### On the density, formation energy and lattice parameter a of crystals of space group Pm-3m that contain tellurium

PBE calculations in the unnamed code give the density, formation energy and lattice parameter a shown below for 11 crystals of space group Pm-3m that contain tellurium. The column of mean atomic mass needs no calculation, since the formula fixes it.

| crystal | density (g/cm³) | mean atomic mass (u) | formation energy (eV/atom) | a (Å) |
|---|---|---|---|---|
| SnPb3Te4 | 7.45 | 156 | -0.374 | 6.53 |
| SrSn3Te4 | 5.77 | 119 | -0.637 | 6.50 |
| Sn3PbTe4 | 6.64 | 134 | -0.312 | 6.45 |
| CdSn3Te4 | 6.40 | 122 | -0.287 | 6.33 |
| Sn4Te3Se | 6.14 | 117 | -0.301 | 6.33 |
| GeSn3Te4 | 6.18 | 117 | -0.213 | 6.32 |
| Na3TlTe3 | 4.33 | 94 | -0.515 | 6.31 |
| MnSn3Te4 | 6.17 | 115 | -0.179 | 6.28 |
| ZnSn3Te4 | 6.28 | 116 | -0.223 | 6.27 |
| Sn4TeSe3 | 5.99 | 105 | -0.369 | 6.15 |
| Li3TlTe3 | 4.62 | 87 | -0.496 | 6.03 |

Of all entries, SnPb3Te4 has the largest lattice parameter a, at 6.53 Å, and Li3TlTe3 the smallest, at 6.03 Å. A larger lattice parameter a mostly goes with a higher mean atomic mass. Compared with ZnSn3Te4, Na3TlTe3 has a larger lattice parameter a (6.31 Å, 6.27 Å) and still a lower mean atomic mass (94 u, 116 u). The densities are probably slightly too low, as PBE usually gives volumes slightly larger than measured.